# Table of density, electronic permittivity and mean nearest-neighbour distance for crystals that contain zirconium

The table below lists the density, electronic permittivity and mean nearest-neighbour distance of 6 crystals that contain zirconium, as I calculated them with PBE in VASP. The mean atomic mass in the table is not a calculated result. It follows from the formula.

\begin{tabular}{lrrrrr}
\hline
crystal & structure & density (g/cm³) & mean atomic mass (u) & electronic relative permittivity & mean nearest-neighbour distance (Å) \\
\hline
ZrSnO4 & I4\_1/amd & 5.610 & 45.66 & 5.1 & 1.988 \\
ZrHfSiO6 & P3m1 & 7.188 & 43.75 & 5.5 & 2.001 \\
BaSrZrSnO6 & I-4 & 6.116 & 53.09 & 4.5 & 2.222 \\
Ba2ZrSnO6 & Fm-3m & 6.466 & 58.06 & 4.6 & 2.277 \\
ZrCoBi & half-Heusler & 9.897 & 119.71 & 20.9 & 2.695 \\
ZrHfO4 & Pmma & 6.428 & 55.62 & 4.3 & 2.075 \\
\hline
\end{tabular}

The mean atomic mass tends to grow with the mean nearest-neighbour distance, with some exceptions. I note ZrHfSiO6 and ZrSnO4 as one departure from the rule. The mean nearest-neighbour distance of ZrHfSiO6 (2.001 Å) is larger than that of ZrSnO4 (1.988 Å), and still its mean atomic mass, 43.75 u, is lower than 45.66 u. The mean nearest-neighbour distance ranges from 1.988 Å for ZrSnO4 to 2.695 Å for ZrCoBi.